# Sulfur-doped crystals: change in volume per atom and substitution energy

Here are 14 sulfur-doped crystals with their change in volume per atom and substitution energy. These values come from SevenNet-l3i5 calculations run in SevenNet 0.13.0.

```
crystal,crystal structure,defect,change in volume (%),substitution energy (eV)
Si5GeN8,I-4,"S-doped, cell of 28 atoms",4.8,3.5
HfGe5N8,Pm,"S-doped, cell of 28 atoms",3.6,0.9
Nb2N,P-31m,"S-doped, cell of 27 atoms",3.3,1.7
La3SnO3,C2/m,"S-doped, cell of 28 atoms",2.7,2.7
Ti4C3N,R-3m,"S-doped, cell of 32 atoms",2.6,1.6
Ti3NbAl2C2,P3m1,"S-doped, cell of 32 atoms",2.5,0.2
Ti4NbAl2C3,R3m,"S-doped, cell of 40 atoms",1.9,0.1
TiC,rock salt,"S-doped, cell of 54 atoms",1.4,-0.9
ZrZnP,P-62m,"S-doped, cell of 27 atoms",0.5,0.0
Li2Zn2AsP,R3m,"S-doped, +1.2% biaxial strain in the (0001) plane, cell of 24 atoms",0.4,-0.6
Ga5BP6,P3m1,"S-doped, cell of 36 atoms",0.2,-0.3
SiGe,P2_1/m,"S-doped, −1.2% biaxial strain in the (001) plane, cell of 32 atoms",0.1,0.4
Ca3SbN,Pm-3m,"S-doped, cell of 35 atoms",-0.7,-0.4
NaInSe2,R-3m,"S-doped, cell of 28 atoms",-0.9,-0.1
```

In this set, S-doped Si5GeN8 has the highest substitution energy, 3.5 eV, and S-doped TiC the lowest, -0.9 eV. There is a general tendency for the change in volume per atom to be larger when the substitution energy is higher, but it is a tendency, not a strict rule. S-doped SiGe and S-doped TiC go against the trend. The substitution energy is higher for S-doped SiGe (0.4 eV versus -0.9 eV), but the change in volume per atom of S-doped SiGe (0.1 %) is smaller than that of S-doped TiC (1.4 %). The mean substitution energy is 1.5 eV for the 5 crystals that contain nitrogen and 0.2 eV for all the others. The defects are neutral, and their energies are for atoms exchanged with the pure elements.